Calculated formation energy and net spin moment per atom for crystals of space group R-3m

I ran PBE+U calculations in VASP for 12 crystals of space group R-3m. The table gives their formation energy and net spin moment per atom.

```
crystal,formation energy (eV/atom),net moment per atom (μB)
Ba3Mn10O17,-2.221,1.400
NaMn2O3,-1.828,1.333
Ba3VMn2O9,-2.616,0.467
NaFe5O8,-1.707,0.357
Na2Fe3PdO6,-1.429,0.333
Li3Ni3TeO8,-1.657,0.333
Ba4MnRe2O12,-2.739,0.263
Cs4SrMn3F12,-3.183,0.250
Ba5V4AgO15,-2.689,0.040
Cs2NaCoF6,-2.773,0.000
Eu4HfAl15,-0.181,0.000
Eu2Zn15Ge2,-0.167,0.000
```

The mean net spin moment per atom is 0.743 μB for the 5 crystals that contain manganese. It is 0.152 μB for all others. There is no clear link between formation energy and net spin moment per atom among these crystals.